# Formation energy and volume per atom of crystals of space group P3m1 that contain oxygen

Each row holds one of 12 crystals of space group P3m1 that contain oxygen, with its formation energy and volume per atom as calculated by MACE-MPA-0+D3(BJ) in MACE.

```json
[
  {"crystal": "Hf3SnO8", "formation energy (eV/atom)": -2.89, "volume per atom (Å³)": 30.164},
  {"crystal": "ZrSi2SnO8", "formation energy (eV/atom)": -2.45, "volume per atom (Å³)": 22.512},
  {"crystal": "La5AlO9", "formation energy (eV/atom)": -3.39, "volume per atom (Å³)": 14.987},
  {"crystal": "ZrHfSO", "formation energy (eV/atom)": -1.90, "volume per atom (Å³)": 14.700},
  {"crystal": "MgZnCdO3", "formation energy (eV/atom)": -1.82, "volume per atom (Å³)": 13.431},
  {"crystal": "YInO3", "formation energy (eV/atom)": -2.69, "volume per atom (Å³)": 13.186},
  {"crystal": "LaAlO3", "formation energy (eV/atom)": -2.98, "volume per atom (Å³)": 13.059},
  {"crystal": "LuYO3", "formation energy (eV/atom)": -3.81, "volume per atom (Å³)": 13.005},
  {"crystal": "MgZn2O3", "formation energy (eV/atom)": -2.00, "volume per atom (Å³)": 12.048},
  {"crystal": "Mg3ZnO4", "formation energy (eV/atom)": -2.52, "volume per atom (Å³)": 11.934},
  {"crystal": "ScGaO3", "formation energy (eV/atom)": -2.81, "volume per atom (Å³)": 11.892},
  {"crystal": "Zn3BeO4", "formation energy (eV/atom)": -1.78, "volume per atom (Å³)": 10.861}
]
```

The table's largest volume per atom belongs to Hf3SnO8 (30.164 Å³), its smallest to Zn3BeO4 (10.861 Å³). In these data, the volume per atom does not follow the formation energy in any clear way.